The values of minimum direct gap and volume per atom shown here for 7 crystals that contain fluorine come from BLYP calculations carried out in Quantum ESPRESSO. Unlike the other columns, the mean atomic mass comes straight from the formula rather than from the calculations.

```
crystal     structure  minimum direct gap (eV)  volume per atom (Å³)  mean atomic mass (u)
Ba3PbF8         Pm-3m                      5.8                 20.53                    64
Sr3PbF8         Pm-3m                      5.8                 17.53                    52
LaOF           P4/nmm                      4.5                 16.94                    58
LaOF             R-3m                      4.2                 16.73                    58
LaOF     half-Heusler                      4.6                 16.54                    58
Ca3PbF8         Pm-3m                      5.7                 15.31                    40
Mg3PbF8         Pm-3m                      5.1                 12.64                    36
```

A higher mean atomic mass tends to go with a larger volume per atom, although not in every case. One exception is LaOF (R-3m) against Sr3PbF8: LaOF (R-3m) has the higher mean atomic mass (58 u against 52 u), yet its volume per atom is smaller, at 16.73 Å³ compared with 17.53 Å³.